Shear modulus, Poisson's ratio and mean nearest-neighbour distance of crystals of four elements

The following table gives calculated values of shear modulus, Poisson's ratio and mean nearest-neighbour distance for 15 crystals of four elements. All values were obtained with r2SCAN in the unnamed plane-wave code.

```json
[
  {"crystal": "Y3Sc2InP6", "structure": "P3m1", "shear modulus (GPa)": 54, "Poisson's ratio": 0.2566, "mean nearest-neighbour distance (Å)": 2.746},
  {"crystal": "Sc4Pd3PtSb4", "structure": "P-43m", "shear modulus (GPa)": 53, "Poisson's ratio": 0.2958, "mean nearest-neighbour distance (Å)": 2.741},
  {"crystal": "NbNiWMo", "structure": "F-43m", "shear modulus (GPa)": 58, "Poisson's ratio": 0.3885, "mean nearest-neighbour distance (Å)": 2.696},
  {"crystal": "AlIn3Sb3As", "structure": "R3m", "shear modulus (GPa)": 26, "Poisson's ratio": 0.2769, "mean nearest-neighbour distance (Å)": 2.647},
  {"crystal": "TaNbW2Si8", "structure": "P-1", "shear modulus (GPa)": 176, "Poisson's ratio": 0.1698, "mean nearest-neighbour distance (Å)": 2.633},
  {"crystal": "MnInAsSe", "structure": "R3m", "shear modulus (GPa)": 21, "Poisson's ratio": 0.3297, "mean nearest-neighbour distance (Å)": 2.574},
  {"crystal": "Nb5VCoRh", "structure": "Pmm2", "shear modulus (GPa)": 91, "Poisson's ratio": 0.3086, "mean nearest-neighbour distance (Å)": 2.571},
  {"crystal": "MgCd2Se2S", "structure": "I-4m2", "shear modulus (GPa)": 17, "Poisson's ratio": 0.3598, "mean nearest-neighbour distance (Å)": 2.565},
  {"crystal": "AlGa2In3As6", "structure": "C222", "shear modulus (GPa)": 36, "Poisson's ratio": 0.2652, "mean nearest-neighbour distance (Å)": 2.515},
  {"crystal": "ZnHg2TeS2", "structure": "Imm2", "shear modulus (GPa)": 19, "Poisson's ratio": 0.3494, "mean nearest-neighbour distance (Å)": 2.465},
  {"crystal": "ZrHf2AlN", "structure": "Cmc2_1", "shear modulus (GPa)": 104, "Poisson's ratio": 0.2284, "mean nearest-neighbour distance (Å)": 2.367},
  {"crystal": "HfAl2W3C2", "structure": "P3m1", "shear modulus (GPa)": 125, "Poisson's ratio": 0.2455, "mean nearest-neighbour distance (Å)": 2.296},
  {"crystal": "Ba2AgSbO6", "structure": "I4/m", "shear modulus (GPa)": 43, "Poisson's ratio": 0.3296, "mean nearest-neighbour distance (Å)": 2.156},
  {"crystal": "ZrHfTi2N4", "structure": "P4mm", "shear modulus (GPa)": 167, "Poisson's ratio": 0.2386, "mean nearest-neighbour distance (Å)": 2.111},
  {"crystal": "Lu6AlGaO12", "structure": "R-3", "shear modulus (GPa)": 77, "Poisson's ratio": 0.3090, "mean nearest-neighbour distance (Å)": 2.032}
]
```

Within this set, the highest Poisson's ratio belongs to NbNiWMo (0.3885), while the lowest Poisson's ratio is found for TaNbW2Si8 (0.1698). As a rule, though with some exceptions, the crystals with a higher Poisson's ratio are those with a lower shear modulus. NbNiWMo departs from this trend. Its Poisson's ratio is higher than that of AlIn3Sb3As (0.3885 against 0.2769), yet its shear modulus is higher (58 GPa against 26 GPa). Separating out the 3 crystals that contain hafnium gives a mean Poisson's ratio of 0.2375 for this group and 0.3032 for the others.